**Change in volume per atom and distance to the site's neighbours computed for a set of point defects in crystals that contain molybdenum**

We report the change in volume per atom and distance to the site's neighbours of 14 point defects in crystals that contain molybdenum. All values were computed with SevenNet-0 in SevenNet 0.13.0.

| crystal | crystal structure | defect | change in volume (%) | mean distance to neighbours (Å) |
|---|---|---|---|---|
| Mo3Te4 | R-3 | P-doped, cell of 28 atoms | −1.11 | 2.4446 |
| Ir3Mo | P6_3/mmc | Ni-doped, cell of 24 atoms | −0.89 | 2.7345 |
| CrMoN2 | P6_3/mmc | 12.5% Ti | −0.48 | 2.1337 |
| Ti3Al2Mo3C4 | P3m1 | W-doped, cell of 48 atoms | −0.07 | 2.0894 |
| AlMoB | Cmcm | 5.56% W | 0.02 | 2.3626 |
| Mo | bcc | 6.25% W | 0.23 | 2.7477 |
| Cr2Mo2CN3 | P3m1 | 25% V | 0.26 | 2.0949 |
| Re2MoO9 | Cmmm | N-doped, cell of 24 atoms | 0.34 | 1.8748 |
| WMo | Pmmm | 6.25% Zr | 1.10 | 2.8695 |
| MgMoO4 | P2/c | Ta-doped, cell of 24 atoms | 1.11 | 1.9330 |
| Al10WMo | P312 | In-doped, cell of 48 atoms | 1.16 | 2.8972 |
| WMoC | I-4m2 | Si-doped, cell of 30 atoms | 1.91 | 2.3804 |
| Ti2WMoSi4 | Pmm2 | 6.25% Sb | 2.31 | 2.9322 |
| W3Mo5N8 | P-6m2 | 12.5% S | 6.35 | 2.3494 |

At 2.9322 Å, Ti2WMoSi4 with 6.25% Sb shows the largest distance to the site's neighbours of the set. N-doped Re2MoO9 shows the smallest, with 1.8748 Å. The table gives no clear link between the change in volume per atom and the distance to the site's neighbours.